The table below lists 7 crystals of space group I-4 that contain selenium with their lattice parameter c, density, volume per atom and band gap. All values were calculated with vdW-DF3-opt1 in Quantum ESPRESSO.

| crystal | c (Å) | density (g/cm³) | volume per atom (Å³) | band gap (eV) |
|---|---|---|---|---|
| CdAgAuSiSe4 | 11.81 | 6.26 | 25.24 | 0.000 |
| LiCdAgSiSe4 | 11.72 | 4.88 | 24.32 | 1.030 |
| Ga4SiGeSe2 | 11.51 | 4.78 | 23.33 | 0.576 |
| MgAg2GeSe4 | 11.40 | 5.18 | 25.19 | 0.421 |
| Cu2ZnSnSe4 | 11.37 | 5.67 | 22.94 | 0.000 |
| CdCuAgSiSe4 | 11.18 | 5.51 | 23.64 | 0.176 |
| LiAgB2Se4 | 9.01 | 5.20 | 18.05 | 1.931 |

Among these crystals, CdAgAuSiSe4 has the largest lattice parameter c (11.81 Å) and LiAgB2Se4 the smallest (9.01 Å). On the whole, a larger lattice parameter c goes with a larger volume per atom in this table. Expect some exceptions. An example that breaks the pattern: LiCdAgSiSe4 (lattice parameter c 11.72 Å, volume per atom 24.32 Å³) and MgAg2GeSe4 (lattice parameter c 11.40 Å, volume per atom 25.19 Å³). Although the lattice parameter c of LiCdAgSiSe4 is larger, its volume per atom is smaller. Taking only the 4 crystals that contain silicon, the mean lattice parameter c comes to 11.55 Å. The rest of the table gives 10.59 Å.